For 6 crystals of space group R3 that contain hydrogen, the effective hole mass, band gap and lattice parameter c were calculated with r2SCAN using the unnamed code, and the results are collected in the table below.

| crystal | hole mass (mₑ) | band gap (eV) | c (Å) |
|---|---|---|---|
| SrCa2Ga3Ge3H3 | 0.276 | 0.771 | 14.561 |
| Sr2Al3Ge3PbH3 | 0.621 | 0.760 | 15.204 |
| SrAl3Ge3Pb2H3 | 0.772 | 0.366 | 15.400 |
| LiNb2HO6 | 1.748 | 3.486 | 14.241 |
| LiTa2HO6 | 1.903 | 3.886 | 14.127 |
| LiV2HO6 | 2.894 | 2.434 | 13.672 |

In terms of lattice parameter c, the extremes are SrAl3Ge3Pb2H3 (15.400 Å) and LiV2HO6 (13.672 Å). There is a broad tendency for a larger band gap to go with a smaller lattice parameter c. Compare LiNb2HO6 with LiV2HO6: the former has the larger band gap, at 3.486 eV against 2.434 eV, but its lattice parameter c of 14.241 Å is larger than the 13.672 Å of LiV2HO6. The mean lattice parameter c is 15.055 Å among the 3 crystals that contain germanium and 14.013 Å among the rest.